The table covers 13 films that contain gallium. For each one it lists the surface energy and mean nearest-neighbour distance, as calculated in UPET with PET-MAD-S 1.6.

```json
[
  {"crystal": "AlGaB2N4(11-20)", "crystal structure": "P3m1", "film": "4.3 Å", "surface energy (J/m²)": 1.3, "mean nearest-neighbour distance (Å)": 1.578},
  {"crystal": "GaCuO2(10-10)", "crystal structure": "P6_3/mmc", "film": "10.2 Å", "surface energy (J/m²)": 0.9, "mean nearest-neighbour distance (Å)": 1.875},
  {"crystal": "AlGaPN(11-20)", "crystal structure": "P3m1", "film": "3.5 Å", "surface energy (J/m²)": 0.4, "mean nearest-neighbour distance (Å)": 1.913},
  {"crystal": "Al2Ga2C3(11-20)", "crystal structure": "R-3m", "film": "5.0 Å", "surface energy (J/m²)": 1.9, "mean nearest-neighbour distance (Å)": 1.946},
  {"crystal": "GaB2As3(110)", "crystal structure": "Cmc2_1", "film": "10.7 Å", "surface energy (J/m²)": 0.9, "mean nearest-neighbour distance (Å)": 2.114},
  {"crystal": "GaBSbAs(11-20)", "crystal structure": "R3m", "film": "3.8 Å", "surface energy (J/m²)": 0.7, "mean nearest-neighbour distance (Å)": 2.155},
  {"crystal": "GaP(110)", "crystal structure": "zinc blende", "film": "3.9 Å", "surface energy (J/m²)": 0.7, "mean nearest-neighbour distance (Å)": 2.288},
  {"crystal": "GaInS3(110)", "crystal structure": "C2/m", "film": "11.0 Å", "surface energy (J/m²)": 0.7, "mean nearest-neighbour distance (Å)": 2.297},
  {"crystal": "AlGa2P3(11-20)", "crystal structure": "P3m1", "film": "9.7 Å", "surface energy (J/m²)": 0.9, "mean nearest-neighbour distance (Å)": 2.338},
  {"crystal": "AlGa2SbAs2(11-20)", "crystal structure": "P3m1", "film": "10.4 Å", "surface energy (J/m²)": 0.6, "mean nearest-neighbour distance (Å)": 2.475},
  {"crystal": "AlGa2Sb3(010)", "crystal structure": "Imm2", "film": "13.0 Å", "surface energy (J/m²)": 0.5, "mean nearest-neighbour distance (Å)": 2.648},
  {"crystal": "TaGa3(100)", "crystal structure": "I4/mmm", "film": "7.7 Å", "surface energy (J/m²)": 1.7, "mean nearest-neighbour distance (Å)": 2.671},
  {"crystal": "TiGa(110)", "crystal structure": "P4/mmm", "film": "9.8 Å", "surface energy (J/m²)": 1.8, "mean nearest-neighbour distance (Å)": 2.779}
]
```

If we sort the table by surface energy, Al2Ga2C3(11-20) comes out on top with 1.9 J/m² and AlGaPN(11-20) at the bottom with 0.4 J/m². In this table there is no clear relation between mean nearest-neighbour distance and surface energy.